### A table of in-plane Young's modulus and mean nearest-neighbour distance for single layers that contain chlorine

Here we look at 7 single layers that contain chlorine. For each one, the table gives the in-plane Young's modulus and mean nearest-neighbour distance, calculated with PET-MAD-S 1.6 using UPET.

```
crystal     in-plane Young's modulus (N/m)  mean nearest-neighbour distance (Å)
Si4BrN4Cl3                          245.08                                1.991
Ti4BrN4Cl3                          141.86                                2.162
Hf4BrN4Cl3                          138.79                                2.294
Zr4BrN4Cl3                          134.01                                2.314
Mg3Br5Cl                             35.07                                2.609
SnCl2                                17.29                                2.866
PbCl2                                16.76                                2.918
```

Of all the crystals in the table, PbCl2 has the largest mean nearest-neighbour distance, at 2.918 Å, and Si4BrN4Cl3 has the smallest mean nearest-neighbour distance, at 1.991 Å. In this table, the ranking by in-plane Young's modulus is the ranking by mean nearest-neighbour distance read backwards. Every crystal fits this, with no exception.